For 19 crystals that contain indium, the table gives the minimum optical phonon frequency, Poisson's ratio, transverse speed of sound and Young's modulus that MACE-MPA-0 calculations in MACE yield.

\begin{tabular}{lrrrr}
\hline
crystal & min. optical phonon at Γ (cm⁻¹) & Poisson's ratio & transverse speed of sound (km/s) & Young's modulus (GPa) \\
\hline
Li2InNi (F-43m) & 140.93 & 0.2840 & 2.320 & 71.31 \\
Sc5InN6 (P2/m) & 121.49 & 0.2027 & 5.269 & 334.83 \\
InBPN (P3m1) & 96.37 & 0.2834 & 2.784 & 99.10 \\
In2CuO4 (spinel) & 70.57 & 0.3340 & 2.534 & 109.94 \\
In2CdGeP4 (I-42m) & 62.18 & 0.3296 & 2.387 & 68.07 \\
InBPN (Pmc2\_1) & 59.90 & 0.3680 & 2.292 & 70.41 \\
InP (wurtzite) & 59.35 & 0.3104 & 2.495 & 74.00 \\
GaIn3As4 (P-43m) & 54.33 & 0.3155 & 2.085 & 60.05 \\
GaIn2Sb2P (I-4m2) & 51.31 & 0.3057 & 2.068 & 57.91 \\
La3In (Cu3Au type) & 40.30 & 0.2460 & 1.820 & 55.70 \\
InB5Sb4P2 (P3m1) & 37.60 & 0.3304 & 2.807 & 111.91 \\
In4Au (I4\_1/a) & 36.85 & 0.4027 & 0.994 & 23.64 \\
In4As3P (R3m) & 35.99 & 0.3257 & 2.083 & 59.07 \\
AlGaIn2Sb4 (Amm2) & 35.96 & 0.3032 & 2.007 & 53.98 \\
Al2Ga3InSb6 (P3m1) & 26.76 & 0.2897 & 2.178 & 60.86 \\
Ga4In4As5P3 (P3m1) & 24.93 & 0.3027 & 2.350 & 70.13 \\
LaIn6 (P4/nbm) & 17.24 & 0.3787 & 1.318 & 33.72 \\
Na5In3O4 (Cmmm) & -94.45 & 0.2022 & 2.623 & 68.53 \\
In4SiO8 (C2/m) & -286.39 & 0.3198 & 2.621 & 104.47 \\
\hline
\end{tabular}

As a rule, the transverse speed of sound is higher where the Young's modulus is higher. Li2InNi runs against this tendency: its Young's modulus is higher than that of Na5In3O4 (71.31 GPa against 68.53 GPa), yet its transverse speed of sound is lower (2.320 km/s against 2.623 km/s). The Young's modulus ranges from 23.64 GPa for In4Au to 334.83 GPa for Sc5InN6. The mean Young's modulus is 168.11 GPa among the 3 crystals that contain nitrogen, compared with 67.71 GPa among the others.

The table lists imaginary frequencies as negative numbers. Any such value shows that the structure, as given, is not stable.